Crystals of four elements and their computed net spin moment per atom and formation energy

Calculations with PBEsol in Quantum ESPRESSO supply the net spin moment per atom and formation energy of 9 crystals of four elements, and the table collects the results. Mean atomic mass is included for comparison, but it comes from the formula and not from the calculations.

```
crystal,structure,net moment per atom (μB),mean atomic mass (u),formation energy (eV/atom)
ZrTi2VS8,P2/m,0.069,41.2,-1.1863
HfTi2NbO8,Cmmm,0.070,41.3,-3.0947
NbV2RuO8,Cm,0.083,35.3,-2.1393
Zr2CoNi3Si4,C222,0.087,53.0,-0.8740
Fe2Ni2AsP,R-3m,0.191,55.8,-0.2865
SrCoPO2,P4/mmm,0.224,41.9,-0.8291
LaFe3B4O12,R32,0.750,27.1,-2.1615
MnInNiIr,F-43m,1.116,105.2,-0.0563
MnFe2Co2Ni7,Amm2,1.334,57.9,-0.0619
```

The two ends of the table in net spin moment per atom are MnFe2Co2Ni7, with 1.334 μB, and ZrTi2VS8, with 0.069 μB, the former having the largest net spin moment per atom and the latter the smallest net spin moment per atom. If we order the crystals by net spin moment per atom, we see that those with a larger net spin moment per atom mostly also have a higher formation energy, though not in every case. LaFe3B4O12 and Zr2CoNi3Si4 run against this tendency. LaFe3B4O12 has the larger net spin moment per atom (0.750 μB against 0.087 μB), while its formation energy of -2.1615 eV/atom is lower than the -0.8740 eV/atom of Zr2CoNi3Si4. ZrTi2VS8 and HfTi2NbO8 have nearly the same net spin moment per atom, 0.069 μB and 0.070 μB, yet their formation energy differs clearly, at -1.1863 eV/atom and -3.0947 eV/atom respectively. The 3 crystals that contain iron have a mean net spin moment per atom of 0.758 μB, compared with 0.275 μB for the remaining ones.